The table lists mean nearest-neighbour distance and density for 7 crystals of four elements, calculated with r2SCAN in GPAW 26.7.0. The mean atomic mass is not a calculated result. It follows from the formula.

```
crystal     structure  mean nearest-neighbour distance (Å)  mean atomic mass (u)  density (g/cm³)
ZrTiVN3          P3m1                                 2.14                    39             6.37
AlTlAsP          P3m1                                 2.49                    84             5.61
CsNaHI           P4mm                                 2.70                    71             3.16
Li2CdSiS4         I-4                                 2.27                    35             2.80
ZnCdHg2S4       P-42m                                 2.43                    88             6.08
ScAlInN3         Imm2                                 2.13                    38             5.84
Mg2Zn2SeS3       P3m1                                 2.40                    44             3.37
```

Of the crystals listed, CsNaHI has the largest mean nearest-neighbour distance and ScAlInN3 the smallest. In most cases, the larger the mean nearest-neighbour distance, the higher the mean atomic mass. Against the tendency: mean nearest-neighbour distance 2.70 Å for CsNaHI and 2.43 Å for ZnCdHg2S4, mean atomic mass 71 u and 88 u. The mean atomic mass of CsNaHI is thus lower despite its larger mean nearest-neighbour distance.